Below are the maximum gap near the Fermi level, change in volume per atom and distance to the site's neighbours of 14 point defects in crystals that contain oxygen. Every value was computed with HISS using the unnamed plane-wave code.

\begin{tabular}{lrrrrr}
\hline
crystal & crystal structure & defect & max. gap near the Fermi level (eV) & change in volume (\%) & mean distance to neighbours (Å) \\
\hline
SiO2 & rutile & 6.25\% Se & 5.7 & 2.7 & 1.935 \\
TiO2 & Pnma & 6.25\% Sb & 3.1 & 1.3 & 1.959 \\
SrZrTeO6 & P312 & Ti-doped, cell of 54 atoms & 5.6 & -1.1 & 1.963 \\
InGaZnO4 & R3m & Co-doped, cell of 28 atoms & 4.4 & -3.5 & 1.973 \\
GeO2 & rutile & 12.5\% Se & 3.8 & 3.1 & 1.974 \\
Ta2O5 & Pmmn & 25\% Y & 3.8 & 4.3 & 2.211 \\
Mg2GeO4 & spinel & Cd-doped, cell of 56 atoms & 6.0 & 1.6 & 2.212 \\
CaVO2 & C2/m & Ti-doped, cell of 32 atoms & 2.8 & 0.4 & 2.223 \\
CuScO2 & P6\_3/mmc & Se-doped, cell of 32 atoms & 3.8 & 2.2 & 2.257 \\
MgWO4 & P2/c & Se-doped, cell of 24 atoms & 3.4 & 12.9 & 2.271 \\
YCuO2 & R-3m & La-doped, cell of 28 atoms & 4.5 & 2.5 & 2.411 \\
MgGeO3 & R-3 & 16.7\% S & 5.6 & 21.3 & 2.505 \\
SrZrO3 & Pnma & 8.33\% P & 2.0 & 7.9 & 2.543 \\
SrO2 & Cmcm & 12.5\% Ba & 5.3 & 2.7 & 2.634 \\
\hline
\end{tabular}

Across these crystals, the distance to the site's neighbours and the maximum gap near the Fermi level do not appear to be related in any obvious way. Cd-doped Mg2GeO4 has the largest maximum gap near the Fermi level in the table, at 6.0 eV, while SrZrO3 with 8.33% P has the smallest maximum gap near the Fermi level, at 2.0 eV. The distance to the site's neighbours of SiO2 with 6.25% Se and of TiO2 with 6.25% Sb is nearly identical, at 1.935 Å and 1.959 Å, yet the maximum gap near the Fermi level is 5.7 eV for SiO2 with 6.25% Se and 3.1 eV for TiO2 with 6.25% Sb. Of the crystals in the table, 3 contain germanium. Their mean maximum gap near the Fermi level is 5.1 eV, while that of the others is 4.0 eV.